Using VASP with PBE+U, we calculated the net spin moment per atom, volume per atom and formation energy for 14 crystals that contain manganese. The table shows what came out. We list the mean atomic mass for reference. It is worked out from the formula, not from the calculations.

```
crystal	net moment per atom (μB)	volume per atom (Å³)	formation energy (eV/atom)	mean atomic mass (u)
KLi2MnO3 (Cmcm)	0.00	12.8	-1.882	22.3
SrMnSi2O7 (Cmcm)	0.27	12.7	-2.824	28.2
Ca4MnFe8O17 (C2)	0.50	12.2	-2.181	31.1
MgMn7Cr4O16 (C2)	0.18	11.4	-2.257	31.2
V2Mn2Co2O9 (P-3c1)	1.07	10.8	-1.996	31.6
MnSnAs2O8 (C2/c)	0.25	14.3	-1.677	37.6
GdMn2F8 (I-42m)	1.46	13.3	-3.374	38.1
MnAgOF3 (P2_1)	0.50	13.3	-1.934	39.3
MnZn7O8 (P3m1)	0.31	12.6	-1.801	40.0
Rb3MnF6 (P-1)	0.40	19.4	-2.975	42.5
CsK2Mn2O4 (Fddd)	1.00	18.4	-1.704	42.8
CsRb2Mn2F7 (I4/mmm)	0.00	18.0	-3.003	45.6
MnAg5F8 (P-1)	0.29	16.5	-1.650	53.3
MnAg5BiO6 (P-31c)	0.00	14.5	-0.938	69.2
```

For these crystals, the net spin moment per atom and the formation energy seem to vary independently of each other.

A calculation of this type does not establish that a crystal can be made, and some of the crystals considered here exist only on paper.